This page collects maximum shift of a host atom and maximum gap near the Fermi level for 13 aluminium vacancies. All values come from PBEsol calculations in VASP.

| crystal | crystal structure | defect | max. shift of a host atom (Å) | max. gap near the Fermi level (eV) |
|---|---|---|---|---|
| K2NaAlF6 | Fm-3m | Al vacancy, cell of 39 atoms | 0.451 | 5.57 |
| ScAlO3 | R3c | Al vacancy, cell of 39 atoms | 0.285 | 4.41 |
| LaAlO3 | Cmcm | Al vacancy (site 1 of 2), cell of 29 atoms | 0.174 | 3.84 |
| Mg2Al3InO8 | R-3m | Al vacancy, cell of 27 atoms | 0.300 | 2.96 |
| Al2GaP3 | C222 | Al vacancy (site 3 of 3), cell of 23 atoms | 0.068 | 1.18 |
| Al2Ga3InN6 | Cm | Al vacancy (site 2 of 2), cell of 35 atoms | 0.284 | 1.16 |
| AlBN2 | Pm | Al vacancy, cell of 31 atoms | 0.711 | 1.07 |
| Al2InSb3 | I-4m2 | Al vacancy, cell of 29 atoms | 0.439 | 0.57 |
| AlGaSbAs | R3m | Al vacancy, cell of 27 atoms | 0.470 | 0.37 |
| Al2CoO4 | spinel | Al vacancy, cell of 27 atoms | 0.221 | 0.35 |
| AlP | Pa-3 | Al vacancy, cell of 31 atoms | 0.514 | 0.31 |
| AlInTeC | R3m | Al vacancy, cell of 27 atoms | 0.376 | 0.26 |
| AlIn2As3 | I-4m2 | Al vacancy, cell of 29 atoms | 0.277 | 0.25 |

- Across the table, maximum gap near the Fermi level and maximum shift of a host atom vary without a clear pattern between them.
- For the 4 crystals that contain oxygen, the mean maximum gap near the Fermi level is 2.89 eV. For all others it is 1.19 eV.
- The maximum gap near the Fermi level ranges from 0.25 eV for the Al vacancy in AlIn2As3 to 5.57 eV for the Al vacancy in K2NaAlF6.